We ran SevenNet-0 calculations in SevenNet 0.13.0 for 9 crystals of space group I4/m and report their density and elastic constant C44 in the following table.

```
crystal,density (g/cm³),C44 (GPa)
Na4PtO4,4.500,15.13
Ni2Pt12Ru,18.916,84.99
Zr4HfSe10,6.219,11.69
FeNi2Pt12,18.745,72.72
Zr4HfS10,4.676,16.28
CrNi4,8.760,105.88
HfTi4N4,7.100,95.25
Cd4HgO5,8.691,42.47
Sr2CuTeO6,5.883,16.06
```

- Of all entries, Ni2Pt12Ru has the highest density (18.916 g/cm³), while Na4PtO4 has the lowest (4.500 g/cm³).
- As a rule, the elastic constant C44 tends to be higher where the density is higher.
- An example that does not fit is Ni2Pt12Ru, whose density (18.916 g/cm³) is higher than that of CrNi4 (8.760 g/cm³), although its elastic constant C44 (84.99 GPa) is lower than that of CrNi4 (105.88 GPa).
- The 3 crystals that contain nickel have a mean density of 15.474 g/cm³, the others one of 6.178 g/cm³.